The table lists the mean nearest-neighbour distance and density of 8 crystals that contain germanium, calculated with vdW-DF3-opt1 in Quantum ESPRESSO. The mean atomic mass follows from the chemical formula alone.

```
crystal   structure  mean atomic mass (u)  mean nearest-neighbour distance (Å)  density (g/cm³)
NiGe2      fluorite                 67.98                                 2.45             7.49
GeSb2Se4      I-4m2                 90.29                                 2.81             5.81
SiGe       wurtzite                 50.36                                 2.39             3.94
GeSb2Te4      I-4m2                118.08                                 2.99             6.27
GeSb2S4       I-4m2                 63.48                                 2.70             4.62
Si3Ge2C      Cmc2_1                 40.25                                 2.08             3.99
GeO2           Pbca                 34.88                                 1.88             5.87
Ru2SiGe        P2_1                 75.71                                 2.41             9.19
```

- The largest mean nearest-neighbour distance in the table belongs to GeSb2Te4, at 2.99 Å, and the smallest to GeO2, at 1.88 Å.
- In general, the mean atomic mass is higher where the mean nearest-neighbour distance is larger.
- Compared with Ru2SiGe, GeSb2S4 goes against the tendency. Its mean nearest-neighbour distance is larger (2.70 Å against 2.41 Å), but its mean atomic mass is lower (63.48 u against 75.71 u).
- Down the group, GeSb2S4 2.70 Å, GeSb2Se4 2.81 Å, GeSb2Te4 2.99 Å, the mean nearest-neighbour distance increases at every step.